Calculated density and mean nearest-neighbour distance of crystals of space group I4_1/amd

We calculated the density and mean nearest-neighbour distance of 11 crystals of space group I4_1/amd with PBE, using VASP 6.6.1. The values are collected below. The column for mean atomic mass is taken from the formula of each crystal rather than calculated.

| crystal | mean atomic mass (u) | density (g/cm³) | mean nearest-neighbour distance (Å) |
|---|---|---|---|
| SiGeO4 | 27.45 | 4.8 | 1.683 |
| MgCu2O4 | 30.77 | 4.2 | 1.869 |
| YAlN2 | 35.98 | 5.0 | 2.046 |
| YGaN2 | 46.66 | 6.1 | 2.059 |
| ZrNbN2 | 53.04 | 7.7 | 2.241 |
| PdS2 | 56.85 | 4.3 | 2.347 |
| YInN2 | 57.94 | 6.9 | 2.329 |
| LaMg2 | 62.51 | 3.7 | 3.280 |
| NaBiO2 | 65.99 | 7.2 | 2.424 |
| AgReS4 | 70.39 | 4.4 | 2.218 |
| TlReS4 | 86.47 | 4.6 | 2.361 |

Crystals with a higher mean atomic mass mostly have a larger mean nearest-neighbour distance as well. AgReS4 goes against this tendency. Its mean atomic mass is higher than that of PdS2 (70.39 u against 56.85 u), yet its mean nearest-neighbour distance is smaller (2.218 Å against 2.347 Å). The largest mean nearest-neighbour distance in the table belongs to LaMg2 (3.280 Å), the smallest to SiGeO4 (1.683 Å).